# Calculated minimum direct gaps of crystals that contain lead

Here we compare 8 crystals that contain lead by their minimum direct gaps. The values are not measured but calculated, with LDA in Quantum ESPRESSO. Before these calculations, the structures were relaxed with PBE. The column for mean atomic mass is included for comparison. It is fixed by the formula rather than obtained from the calculations.

<table>
<tr><th>crystal</th><th>structure</th><th>minimum direct gap (eV)</th><th>mean atomic mass (u)</th></tr>
<tr><td>PbTiO3</td><td>P4mm</td><td>2.8</td><td>60.6</td></tr>
<tr><td>NbAlPb2O6</td><td>P4/mmm</td><td>0.9</td><td>63.0</td></tr>
<tr><td>MgPbO2</td><td>P4/nmm</td><td>1.8</td><td>65.9</td></tr>
<tr><td>MgPb2TeO6</td><td>Fm-3m</td><td>2.1</td><td>66.2</td></tr>
<tr><td>CsSnPbCl5</td><td>Fmmm</td><td>3.1</td><td>79.5</td></tr>
<tr><td>SnPbO2</td><td>R3m</td><td>1.3</td><td>89.5</td></tr>
<tr><td>CsSnPbBr5</td><td>Fmmm</td><td>2.6</td><td>107.3</td></tr>
<tr><td>CsSnPbI5</td><td>Fmmm</td><td>1.6</td><td>136.7</td></tr>
</table>

Of all the crystals listed, CsSnPbCl5 has the largest minimum direct gap (3.1 eV) and NbAlPb2O6 the smallest (0.9 eV). Knowing the mean atomic mass of a crystal in this table tells us little about its minimum direct gap. In the series CsSnPbCl5 3.1 eV, CsSnPbBr5 2.6 eV, CsSnPbI5 1.6 eV, only one element changes, moving down its group, and the minimum direct gap falls at each step.